This section collects exciton binding energy and refractive index at 589 nm with excitons for 13 crystals that contain niobium. The values are results of HSE06+BSE calculations carried out with VASP. These calculations start from structures that had previously been relaxed with r2SCAN. The mean atomic mass requires no calculation of the crystal. It is obtained from the formula alone.

| crystal | mean atomic mass (u) | binding energy of the lowest direct exciton (eV) | refractive index at 589 nm, with excitons |
|---|---|---|---|
| TaNbIn2O8 (P2) | 52.62 | 0.644 | 2.3 |
| Sr2NbInO6 (Fm-3m) | 47.90 | 1.019 | 2.2 |
| NbInO4 (C2/m) | 45.29 | 1.036 | 2.2 |
| NbInO4 (P2/c) | 45.29 | 0.545 | 2.3 |
| Sr2NbGaO6 (Fm-3m) | 43.39 | 0.824 | 2.2 |
| YNbO4 (I4_1/a) | 40.97 | 0.952 | 2.2 |
| Sr2NbAlO6 (Fm-3m) | 39.11 | 0.756 | 2.2 |
| KNbO3 (R3m) | 36.00 | 0.554 | 2.3 |
| Ca2Nb2O7 (C2/m) | 34.36 | 1.585 | 2.0 |
| ScNbO4 (I4_1/a) | 33.64 | 0.676 | 2.4 |
| NaNbO3 (R3c) | 32.78 | 0.709 | 2.3 |
| NbAlO4 (P2/c) | 30.65 | 0.709 | 2.3 |
| LiNbO3 (R-3) | 29.57 | 0.995 | 2.2 |

Of all entries, NbInO4 (P2/c) shows the smallest exciton binding energy, 0.545 eV, and Ca2Nb2O7 the largest, 1.585 eV. There is a general tendency for the exciton binding energy to be smaller in crystals whose refractive index at 589 nm with excitons is higher. Not every pair follows the rule. For ScNbO4 the refractive index at 589 nm with excitons is 2.4 and for NbInO4 (P2/c) it is 2.3, yet the exciton binding energy of ScNbO4 (0.676 eV) is larger than that of NbInO4 (P2/c) (0.545 eV). The series Sr2NbAlO6 0.756 eV, Sr2NbGaO6 0.824 eV, Sr2NbInO6 1.019 eV replaces one element by the next one down the same group, and the exciton binding energy increases with every step.